## Crystals of three elements: calculated band gaps

For 10 crystals of three elements, the band gaps given below were obtained from PBE0@PBE calculations performed with GPAW. These calculations were performed on structures relaxed earlier with r2SCAN. The values of the mean atomic mass derive from the formula of each crystal, not from the calculations.

```
crystal   structure  mean atomic mass (u)  band gap (eV)
YTaO4          P2/c                    56            6.7
Zr3HfO8          P1                    48            6.6
LaAlO3       I4/mcm                    43            5.9
Y3NbO7         Cmcm                    43            5.6
KSbO3           R-3                    42            5.4
YTaO4         P-4m2                    56            5.1
Ta2MoO8        Cmm2                    53            3.6
BiSI           Pnma                   123            3.3
Sr3Si2P4       C2/c                    49            2.2
YAl5N6        P-3m1                    26            2.1
```

The band gap and the mean atomic mass appear to be unrelated in this table.